## Table of minimum direct gaps: crystals that contain sodium

Listed below are 12 crystals that contain sodium together with their minimum direct gaps. The values come from HSEsol calculations performed in VASP. Before these calculations, all structures were relaxed with r2SCAN. Unlike the other columns, the mean atomic mass is obtained from the formula rather than from the calculations.

```
crystal             mean atomic mass (u)  minimum direct gap (eV)
Na2TaO3 (C2/m)                        46                    2.015
NaN3 (R-3m)                           16                    5.744
NaTi2BiO6 (R3)                        42                    3.993
NaLiSe2 (P6_3/mmc)                    47                    1.374
NaIO4 (I4_1/a)                        36                    3.821
NaSn2BiO6 (P4/mmm)                    57                    4.333
Na3AlF6 (Fm-3m)                       21                    8.303
NaLiTe2 (P6_3/mmc)                    71                    0.777
NaLi2Sb (Heusler)                     40                    2.382
NaLaZr2O6 (Amm2)                      44                    5.229
NaLaTi2O6 (P4/mmm)                    35                    3.639
NaSr2SiI (P4mm)                       71                    0.241
```

The largest minimum direct gap in the table belongs to Na3AlF6 (8.303 eV), and the smallest to NaSr2SiI (0.241 eV). In general, the minimum direct gap falls as the mean atomic mass rises, though not in every case. One departure concerns NaSn2BiO6 and NaLi2Sb. The mean atomic mass is 57 u for NaSn2BiO6 and 40 u for NaLi2Sb, while the minimum direct gap is 4.333 eV and 2.382 eV respectively, so the minimum direct gap of NaSn2BiO6 is larger despite the higher mean atomic mass. Likewise, NaLaZr2O6 has a higher mean atomic mass than NaLaTi2O6 (44 u and 35 u, respectively), but a larger minimum direct gap (5.229 eV and 3.639 eV). Splitting the table by whether the crystals contain lithium gives mean minimum direct gaps of 1.511 eV for those 3 and 4.146 eV for the rest.